The table below lists the maximum shift of a host atom, outward shift of the neighbours and defect formation energy of 9 point defects in crystals that contain cadmium, all calculated with SevenNet-0 in SevenNet 0.13.0.

<table>
<tr><th>crystal</th><th>crystal structure</th><th>defect</th><th>max. shift of a host atom (Å)</th><th>mean outward shift of neighbours (Å)</th><th>defect formation energy (eV)</th></tr>
<tr><td>CdHgS2</td><td>Cm</td><td>S vacancy (next to 1 Cd and 3 Hg), −2.4% biaxial strain in the (10-10) plane, cell of 31 atoms</td><td>0.776</td><td>−0.29</td><td>0.9</td></tr>
<tr><td>ZnCdRh4O8</td><td>F-43m</td><td>O vacancy (next to 1 Cd and 3 Rh), cell of 27 atoms</td><td>0.537</td><td>−0.18</td><td>2.6</td></tr>
<tr><td>MgCdF4</td><td>Cmmm</td><td>Mg vacancy, +1.5% biaxial strain in the (010) plane, cell of 23 atoms</td><td>0.352</td><td>0.26</td><td>11.5</td></tr>
<tr><td>MgZn3Cd2O6</td><td>Cm</td><td>Cd vacancy (site 2 of 2), cell of 35 atoms</td><td>0.325</td><td>0.12</td><td>4.0</td></tr>
<tr><td>BaCdPF</td><td>P4/nmm</td><td>F vacancy, cell of 31 atoms</td><td>0.169</td><td>0.16</td><td>5.0</td></tr>
<tr><td>CsCd4As3</td><td>R-3m</td><td>Cs vacancy, cell of 31 atoms</td><td>0.157</td><td>−0.04</td><td>1.6</td></tr>
<tr><td>Cr2CdS4</td><td>spinel</td><td>Cr-on-Cd antisite, cell of 28 atoms</td><td>0.150</td><td>−0.15</td><td>0.3</td></tr>
<tr><td>Mg2ZnCdO4</td><td>P4/mmm</td><td>Cd-on-Zn antisite, cell of 32 atoms</td><td>0.124</td><td>0.11</td><td>0.6</td></tr>
<tr><td>Zn5Cd2Se2S5</td><td>R3m</td><td>Zn vacancy (site 1 of 5), cell of 41 atoms</td><td>0.119</td><td>0.06</td><td>3.4</td></tr>
</table>

Among these crystals, the Mg vacancy in MgCdF4 has the highest defect formation energy (11.5 eV). The lowest value, 0.3 eV, is found for the Cr-on-Cd antisite in Cr2CdS4. One trend stands out: when the defect formation energy is higher, the outward shift of the neighbours is in most cases larger too. Looking closely, the O vacancy in ZnCdRh4O8 and the Cd-on-Zn antisite in Mg2ZnCdO4 do not fit the pattern. The defect formation energy is 2.6 eV for the O vacancy in ZnCdRh4O8 and 0.6 eV for the Cd-on-Zn antisite in Mg2ZnCdO4, while the outward shift of the neighbours is −0.18 Å for the O vacancy in ZnCdRh4O8 and 0.11 Å for the Cd-on-Zn antisite in Mg2ZnCdO4, so the outward shift of the neighbours of the O vacancy in ZnCdRh4O8 is smaller. Another counterexample comes from the S vacancy in CdHgS2 and the Cr-on-Cd antisite in Cr2CdS4. If you look at the defect formation energy, the S vacancy in CdHgS2 has the higher value (0.9 eV against 0.3 eV). Now look at the outward shift of the neighbours. Here the S vacancy in CdHgS2 has −0.29 Å and the Cr-on-Cd antisite in Cr2CdS4 has −0.15 Å, so the outward shift of the neighbours of the S vacancy in CdHgS2 is smaller than that of the Cr-on-Cd antisite in Cr2CdS4. The defects are neutral, and their energies are for atoms exchanged with the pure elements.